## Volume per atom, elastic constant C11 and band gap of crystals of three elements

We report the volume per atom, elastic constant C11 and band gap of 10 crystals of three elements. The values were obtained from rSCAN calculations in VASP.

| crystal | structure | volume per atom (Å³) | C11 (GPa) | band gap (eV) |
|---|---|---|---|---|
| HfNF | half-Heusler | 11.1 | 504.8 | 4.412 |
| Ti3AuC | Pm-3m | 14.4 | 390.0 | 0.000 |
| YScN2 | P4/mmm | 13.1 | 385.4 | 0.419 |
| HfSiC2 | P3m1 | 13.0 | 298.3 | 1.525 |
| HfPtSi | half-Heusler | 18.6 | 249.6 | 1.450 |
| HfPtGe | half-Heusler | 19.2 | 230.2 | 1.289 |
| TiPtGe | half-Heusler | 17.5 | 226.3 | 1.056 |
| MgBe2P2 | P-3m1 | 14.2 | 210.8 | 1.024 |
| MgBe2As2 | P-3m1 | 15.8 | 180.8 | 0.793 |
| Ge4Se3S | Pm-3m | 21.6 | 176.0 | 0.000 |

HfNF shows the highest elastic constant C11, 504.8 GPa. At the other end, Ge4Se3S has the lowest elastic constant C11, 176.0 GPa. A higher elastic constant C11 generally goes with a smaller volume per atom, although not in every case. A departure from this pattern appears for HfPtSi and MgBe2P2. The elastic constant C11 is higher for HfPtSi (249.6 GPa) than for MgBe2P2 (210.8 GPa), yet the volume per atom is larger for HfPtSi (18.6 Å³) than for MgBe2P2 (14.2 Å³). The mean elastic constant C11 is 210.8 GPa among the 3 crystals that contain germanium and 317.1 GPa among the others.